Computed band gaps for crystals of space group P1 that contain oxygen

For 6 crystals of space group P1 that contain oxygen, the band gaps given below were obtained from SCAN calculations carried out in VASP 6.6.1. Prior to these calculations, all structures were relaxed with r2SCAN. The mean atomic mass is included for reference. It is derived from the formula rather than from the calculations.

```
crystal     band gap (eV)  mean atomic mass (u)
ZrHf3O8              4.59                 62.89
Li4AlGa3O8           4.27                 24.49
Ta3NbO10             3.34                 56.84
HfTiV2O8             0.25                 38.02
V2WMoO8              0.00                 42.47
HfTiW2O8             0.00                 60.17
```

Within this set, the band gap gives no useful indication of the mean atomic mass.